Comparing crystals of three elements by minimum direct gap and effective electron mass

Using GLLB-SC in GPAW, we calculated the minimum direct gap and effective electron mass of 15 crystals of three elements, and the results are collected in the table below. Before any of these values were calculated, the structures were relaxed using PBE.

```
crystal                    minimum direct gap (eV)  electron mass (mₑ)
Sr3CdF8 (Pm-3m)                               8.93                 0.9
MgGeO3 (C2/m)                                 5.35                 0.4
ZrSi5N8 (I-4)                                 5.34                 0.4
Si2GeC3 (P6_3mc)                              4.47                 0.5
YAgS2 (R-3m)                                  4.19                 0.9
SnPbO3 (cubic perovskite)                     4.13                 0.3
AlGa4P5 (Imm2)                                2.77                 0.3
Zn2SeS (P-4m2)                                2.63                 0.1
AgAuF4 (I4/mcm)                               2.46                 2.4
Rb2PtBr6 (Fm-3m)                              2.40                 0.6
Si2PbN4 (Cc)                                  1.92                 0.3
Ga3InN4 (Amm2)                                1.48                 0.1
Zn3Te2S (Cm)                                  1.19                 0.1
Ga3As2P (Cm)                                  1.17                 0.1
MgGeSe2 (P3m1)                                0.93                 0.1
```

Sr3CdF8 has the largest minimum direct gap in the table, 8.93 eV, and MgGeSe2 the smallest minimum direct gap, 0.93 eV. As a loose trend, the effective electron mass is larger in those crystals whose minimum direct gap is larger.

One pair that breaks the pattern is MgGeO3 and AgAuF4. Although MgGeO3 has a larger minimum direct gap (5.35 eV, compared with 2.46 eV for AgAuF4), its effective electron mass is smaller (0.4 mₑ, compared with 2.4 mₑ). A further exception comes from SnPbO3 and Rb2PtBr6. The minimum direct gap of SnPbO3 is larger, 4.13 eV compared with 2.40 eV, but its effective electron mass of 0.3 mₑ is smaller than the 0.6 mₑ found for Rb2PtBr6.